**Electron affinity, ionisation energy and maximum atomic spin moment across single layers**

Each row is one of 8 single layers, with its electron affinity, ionisation energy and maximum atomic spin moment as calculated with r2SCAN in the unnamed code.

```
crystal   electron affinity (eV)  ionisation energy (eV)  max. spin moment of an atom (μB)
CrOF                        4.93                     7.0                             2.432
NiBr2                       4.81                     6.7                             1.542
MnBr2                       3.87                     6.5                             4.523
CrClO                       4.83                     6.5                             2.446
CrBrO                       4.62                     6.0                             2.453
MnPS3                       4.83                     5.8                             4.402
CrIO                        4.40                     5.3                             2.477
MgTiP2S6                    4.16                     4.8                             1.359
```

If we look down the maximum atomic spin moment column, MnBr2 has the largest maximum atomic spin moment, 4.523 μB, while MgTiP2S6 has the smallest maximum atomic spin moment, 1.359 μB. Here the maximum atomic spin moment doesn't say much about the electron affinity, and the two don't line up in any clear way.